# Crystals that contain sodium compared by mean nearest-neighbour distance and formation energy

The table lists mean nearest-neighbour distance and formation energy for 12 crystals that contain sodium, all calculated at the PET-OMat-S level with UPET.

| crystal | structure | mean nearest-neighbour distance (Å) | formation energy (eV/atom) |
|---|---|---|---|
| NaCu3Ru2S6 | C2/m | 2.23 | −0.2705 |
| NaCu4SeS3 | P3m1 | 2.35 | −0.3631 |
| Na2NiCl4 | I4_1/amd | 2.44 | −1.3651 |
| BaNa2BrN | P4/mmm | 2.70 | −0.6999 |
| Na6MnCl8 | Fm-3m | 2.71 | −1.8333 |
| NaLiCu2Te2 | P-3m1 | 2.77 | −0.5121 |
| KNaGeAs2 | Ima2 | 2.80 | −0.3242 |
| K4Na2Al2AsP3 | Cm | 2.81 | −0.5652 |
| Na5BrCl4 | R-3m | 2.87 | −1.8989 |
| NaMgGe | P4/nmm | 2.93 | −0.1361 |
| NaBiSe2 | Fd-3m | 3.00 | −0.7276 |
| NaGdInHg | P4/nmm | 3.22 | −0.3453 |

The formation energy and the mean nearest-neighbour distance do not follow each other in any clear way here.